### Calculated lattice parameter a and density for crystals of space group Pmmm

The table lists lattice parameter a and density for 10 crystals of space group Pmmm, calculated with HISS in the unnamed code. The mean atomic mass depends only on the formula of a crystal and is therefore not part of the calculated results.

```
crystal,a (Å),density (g/cm³),mean atomic mass (u)
CoCuAgSn,3.47,9.82,87
CoNiPd4Sn2,3.88,10.71,98
NiCuPd4Sn2,3.85,10.85,98
Co2Cu2AgAuSn2,3.89,11.12,98
NiAgPd4Sn2,3.85,10.95,104
CoCuAuSn,3.66,12.43,110
NiAuPd4Sn2,3.88,12.16,115
Pb2TeS,4.37,7.86,144
Pb6Te3SeS2,4.41,7.94,147
Pb2TeSe,4.46,8.13,155
```

The lattice parameter a ranges from 3.47 Å for CoCuAgSn to 4.46 Å for Pb2TeSe. In most pairs of crystals, the one with the higher mean atomic mass also has the larger lattice parameter a. The comparison of CoCuAuSn with CoNiPd4Sn2 runs against the tendency: the mean atomic mass of CoCuAuSn is higher (110 u against 98 u), whereas its lattice parameter a is smaller (3.66 Å against 3.88 Å). The mean lattice parameter a is 4.41 Å for the 3 crystals that contain lead and 3.78 Å for all other entries.